All the values in the table below come from calculations, not measurements: PBEsol in the unnamed code was used to work out the density of states near the Fermi level and surface energy of 8 films with (110) faces.

| crystal | crystal structure | film | DOS within 0.2 eV of the Fermi level (states/eV per atom) | surface energy (J/m²) |
|---|---|---|---|---|
| HfTaNbC3(110) | I4mm | 9.0 Å | 0.2 | 1.70 |
| LaH2(110) | fluorite | 7.9 Å | 0.3 | 0.95 |
| ZnCuAgPt(110) | Pmm2 | 6.7 Å | 0.4 | 1.29 |
| Li(110) | bcc | 7.3 Å | 0.5 | 0.51 |
| AlNi(110) | CsCl type | 4.0 Å | 0.8 | 1.88 |
| Al2GaCo3(110) | P4/mmm | 6.0 Å | 0.9 | 2.23 |
| V2In(110) | I4/mmm | 8.9 Å | 1.1 | 2.02 |
| FeCo2Pt(110) | Pmmm | 6.3 Å | 1.1 | 2.21 |

There is a tendency here: the higher the density of states near the Fermi level, the higher the surface energy. It does not hold for every pair. Compare Li(110) with HfTaNbC3(110). Although Li(110) has the higher density of states near the Fermi level of the two (0.5 states/eV per atom and 0.2 states/eV per atom), its surface energy of 0.51 J/m² is lower than the 1.70 J/m² of HfTaNbC3(110).